### Bulk moduli for a set of crystals with the rock-salt structure

For 6 crystals with the rock-salt structure, the bulk moduli were calculated with r2SCAN+D4, using the unnamed code, and are given below. The mean atomic mass was obtained from the formula of each crystal, not from the calculations.

| crystal | mean atomic mass (u) | bulk modulus (GPa) |
|---|---|---|
| TbN | 86 | 156 |
| NbN | 53 | 327 |
| CeN | 77 | 124 |
| ZrN | 53 | 265 |
| TaC | 96 | 342 |
| LaN | 76 | 133 |

The mean atomic masses did not follow the bulk moduli in any clear way. No crystal in the table had a bulk modulus above that of TaC, which was 342 GPa, or below that of CeN, which was 124 GPa.